## Calculated density and mean nearest-neighbour distance of crystals of four elements

Here we summarize PET-OMAD-S calculations in UPET 0.3.1 of the density and mean nearest-neighbour distance for 10 crystals of four elements. Note that the mean atomic mass comes from the formula alone, not from the calculations.

\begin{tabular}{lrrrr}
\hline
crystal & structure & density (g/cm³) & mean nearest-neighbour distance (Å) & mean atomic mass (u) \\
\hline
SrCaOsH6 & F-43m & 5.399 & 1.918 & 36.0 \\
Sc2AlInN4 & P4/mmm & 5.452 & 2.103 & 36.0 \\
ScInSeO2 & P2/m & 5.412 & 2.168 & 54.1 \\
Ba2NbBiO6 & P4/mmm & 7.168 & 2.242 & 67.3 \\
Ga5InAs4P2 & Pm & 5.035 & 2.416 & 68.8 \\
Mg2ZrTiS6 & R3 & 3.211 & 2.451 & 38.0 \\
MgHg3Se2S2 & Cm & 6.699 & 2.525 & 106.0 \\
VWSi2Ge2 & P4/mmm & 8.781 & 2.560 & 72.7 \\
Sr2IBrCl2 & P-6m2 & 2.919 & 2.917 & 75.5 \\
Sn4Te2SeS & C2/m & 6.272 & 2.970 & 105.1 \\
\hline
\end{tabular}

Of all the crystals listed, Sn4Te2SeS has the largest mean nearest-neighbour distance (2.970 Å) and SrCaOsH6 the smallest (1.918 Å). The mean atomic mass and the mean nearest-neighbour distance tend to move in the same direction here, so crystals with a higher mean atomic mass generally have a larger mean nearest-neighbour distance. One exception is Ba2NbBiO6, with a mean atomic mass of 67.3 u and a mean nearest-neighbour distance of 2.242 Å, compared with Mg2ZrTiS6, with a mean atomic mass of 38.0 u and a mean nearest-neighbour distance of 2.451 Å. Its mean atomic mass is higher, but its mean nearest-neighbour distance is smaller.